The table holds calculated density and volume per atom. It covers 10 crystals that contain magnesium. The calculations used PBE in VASP 6.6.1. The mean atomic mass is taken directly from the formula.

```
crystal           mean atomic mass (u)  density (g/cm³)  volume per atom (Å³)
Mg3Te2 (P6/mmm)                  65.62             3.03                 35.97
MgSc2Br (P-4m2)                  48.53             3.05                 26.44
DyMgF (P4mm)                     68.60             4.80                 23.75
MgReP3 (P4/mmm)                  60.69             4.62                 21.83
Ca3MgN2 (R32)                    28.76             2.42                 19.72
Mg3C (Fm-3m)                     21.23             2.08                 16.99
MgH (P4/mmm)                     12.66             1.49                 14.08
Mg3ZrN2 (P6/mmm)                 32.03             3.98                 13.36
MgZrH4 (P6/mmm)                  19.93             2.65                 12.50
MgO (P-1)                        20.15             2.94                 11.38
```

The density ranges from 1.49 g/cm³ for MgH to 4.80 g/cm³ for DyMgF. In most cases a higher density goes with a higher mean atomic mass. This is a tendency, not a law. Compare Mg3ZrN2 and Mg3Te2. The density of Mg3ZrN2 is higher: 3.98 g/cm³ against 3.03 g/cm³. But its mean atomic mass is lower: 32.03 u against 65.62 u. Why is Mg3Te2 less dense than Mg3ZrN2 despite its heavier atoms? The volume per atom of Mg3Te2 is 35.97 Å³. For Mg3ZrN2 it is 13.36 Å³. Density equals mean atomic mass divided by volume per atom, and the volume difference outweighs the mass difference.